A look at formation energy, minimum direct gap, effective hole mass and shear modulus in crystals that contain aluminium

For 9 crystals that contain aluminium, we calculated the formation energy, minimum direct gap, effective hole mass and shear modulus. The calculations used PBEsol and were carried out in the unnamed code.

| crystal | structure | formation energy (eV/atom) | minimum direct gap (eV) | hole mass (mₑ) | shear modulus (GPa) |
|---|---|---|---|---|---|
| YSc2AlN4 | Cm | −1.691 | 1.2 | 0.47 | 122.20 |
| Y6AlGaN8 | C2/m | −1.462 | 0.7 | 0.45 | 87.93 |
| Al5As2P3 | Imm2 | −0.518 | 1.2 | 0.41 | 43.20 |
| Al5As4P | Imm2 | −0.464 | 1.3 | 0.30 | 40.73 |
| AlGaSbP | Pm | −0.261 | 0.4 | 0.29 | 37.80 |
| AlInBP3 | Cm | −0.226 | 0.6 | 0.28 | 53.89 |
| Al7Sb3As4 | R3m | −0.265 | 0.5 | 0.26 | 33.83 |
| Al3InSb3As | R3m | −0.149 | 0.7 | 0.15 | 28.25 |
| Al2Ga2InAs5 | Imm2 | −0.327 | 0.6 | 0.13 | 37.43 |

Look down the table, and a pattern appears. A higher shear modulus generally goes with a larger effective hole mass. AlInBP3 and Al5As4P break the pattern. The shear modulus of AlInBP3, 53.89 GPa, is higher than the 40.73 GPa of Al5As4P. Even so, its effective hole mass is smaller: 0.28 mₑ against 0.30 mₑ. On average, the shear modulus is 36.69 GPa for the 5 crystals that contain arsenic. For the rest, it is 75.45 GPa.